For 6 crystals that contain zinc, the band gap, volume per atom and bulk modulus given below were calculated with PBE using the unnamed plane-wave code. Mean atomic masses in the table follow from the formulas and are not outputs of the calculations.

| crystal | band gap (eV) | volume per atom (Å³) | mean atomic mass (u) | bulk modulus (GPa) |
|---|---|---|---|---|
| Zn2Hg2TeSe2S (R3m) | 0.000 | 27.66 | 106.2 | 45.9 |
| TiVZn6 (P4/mmm) | 0.000 | 14.52 | 61.4 | 107.9 |
| LiZnCu2 (P4/mmm) | 0.000 | 12.70 | 49.9 | 83.1 |
| MgZn3Sn2O8 (R-3m) | 0.691 | 11.91 | 41.8 | 147.1 |
| ZnO (rock salt) | 0.751 | 10.15 | 40.7 | 165.4 |
| MgZn3O4 (R-3m) | 1.428 | 10.02 | 35.6 | 161.1 |

As the mean atomic mass increases, the band gap tends to decrease. Of the entries, 3 contain oxygen. Their band gap averages 0.957 eV, against 0.000 eV for the others.